In the table I have put together the outward shift of the neighbours, density of states near the Fermi level and defect formation energy of 9 silicon vacancies. I calculated every value myself in the unnamed code at the PBE level.

| crystal | crystal structure | defect | mean outward shift of neighbours (Å) | DOS within 0.4 eV of the Fermi level (states/eV per atom) | defect formation energy (eV) |
|---|---|---|---|---|---|
| HfTi7Si8 | Pm | Si vacancy (site 3 of 8), cell of 31 atoms | 0.0 | 0.54 | 2.5 |
| ZrTiSi2 | Pmn2_1 | Si vacancy (next to 2 Si, 3 Ti and 4 Zr), cell of 31 atoms | 0.0 | 0.52 | 2.8 |
| NiPtSi | P3m1 | Si vacancy (next to 3 Ni and 4 Pt), cell of 23 atoms | 0.0 | 0.45 | 2.4 |
| ScNbSi2 | Pmc2_1 | Si vacancy (next to 4 Nb, 3 Sc and 2 Si), cell of 31 atoms | 0.0 | 0.43 | 2.3 |
| NiPd2PtSi4 | Pm | Si vacancy (site 3 of 4), cell of 31 atoms | 0.0 | 0.28 | 1.1 |
| CoNi3Si8 | R-3m | Si vacancy (site 1 of 4), cell of 35 atoms | 0.0 | 0.26 | 1.1 |
| Si10SnC | Cm | Si vacancy (site 7 of 10), cell of 23 atoms | -0.5 | 0.19 | 2.2 |
| Si5Sn3 | R3m | Si vacancy (site 5 of 5), cell of 31 atoms | -0.2 | 0.17 | 1.3 |
| Si2GeC | Pmn2_1 | Si vacancy (4-fold site), cell of 31 atoms | 0.2 | 0.11 | -0.9 |

When I compared the defect formation energy with the density of states near the Fermi level, a higher defect formation energy was most of the time linked to a higher density of states near the Fermi level. An example that breaks the pattern is the Si vacancy in Si10SnC compared with the Si vacancy in NiPd2PtSi4. Its defect formation energy (2.2 eV) is higher than that of the Si vacancy in NiPd2PtSi4 (1.1 eV), and still its density of states near the Fermi level (0.19 states/eV per atom) is lower than the 0.28 states/eV per atom of the Si vacancy in NiPd2PtSi4.